For 10 crystals of space group Pm I ran PBE calculations in Quantum ESPRESSO 7.5. The table shows the resulting minimum direct gap and mean nearest-neighbour distance. The mean atomic mass in the table is taken from the formula and is not a calculation result.

```
crystal,mean atomic mass (u),minimum direct gap (eV),mean nearest-neighbour distance (Å)
Li2H2SO,10.66,3.516,1.4246
Na2AsH2Cl,26.39,0.387,2.1559
ZrSi4GeN8,27.73,2.613,1.7725
KAgH2O2,30.16,1.183,1.4771
SiGeSn2O8,38.84,1.213,1.9168
HfSi2N4,41.53,2.548,1.7869
BaTiO3,46.64,2.932,2.0629
La2Y2N3F3,55.46,2.419,2.3325
AlGa3As2P2,55.99,1.116,2.4068
MgCdPb2O4,76.89,2.096,2.1019
```

The mean atomic mass and the mean nearest-neighbour distance follow each other fairly well: a higher mean atomic mass mostly means a larger mean nearest-neighbour distance, with some exceptions. It doesn't hold for every pair. For HfSi2N4 I get a mean atomic mass of 41.53 u and a mean nearest-neighbour distance of 1.7869 Å, for Na2AsH2Cl a mean atomic mass of 26.39 u and a mean nearest-neighbour distance of 2.1559 Å, so HfSi2N4 has the higher mean atomic mass but its mean nearest-neighbour distance is smaller. MgCdPb2O4 and La2Y2N3F3 break the trend as well. MgCdPb2O4 has the higher mean atomic mass of the two (76.89 u vs. 55.46 u), but its mean nearest-neighbour distance of 2.1019 Å is smaller than the 2.3325 Å I get for La2Y2N3F3. AlGa3As2P2 has the largest mean nearest-neighbour distance in the table at 2.4068 Å, and Li2H2SO has the smallest mean nearest-neighbour distance at 1.4246 Å. Keep in mind that these calculations say nothing about whether every crystal here can be made. Some are only hypothetical.